## Results for crystals of space group R-3m that contain nitrogen: lattice parameter a and band gap

The table lists lattice parameter a and band gap for 9 crystals of space group R-3m that contain nitrogen, calculated with r2SCAN+rVV10 in the unnamed code. The mean atomic mass depends only on the formula of a crystal and is therefore not part of the calculated results.

\begin{tabular}{lrrr}
\hline
crystal & mean atomic mass (u) & a (Å) & band gap (eV) \\
\hline
Ti2CN & 30.4 & 3.0181 & 0.00 \\
Ba2N & 96.2 & 3.9804 & 0.00 \\
Ti3AlN4 & 28.3 & 2.9513 & 0.00 \\
LaY4N5 & 56.5 & 3.5036 & 0.50 \\
Sc3AlN4 & 27.2 & 3.1054 & 0.59 \\
Y3AlN4 & 43.7 & 3.3362 & 0.74 \\
AlIn3N4 & 53.4 & 3.1768 & 1.32 \\
Ga3AlN4 & 36.5 & 2.9455 & 1.97 \\
CdCN2 & 38.1 & 3.5226 & 2.75 \\
\hline
\end{tabular}

Knowing the mean atomic mass of a crystal in this set says little about its band gap.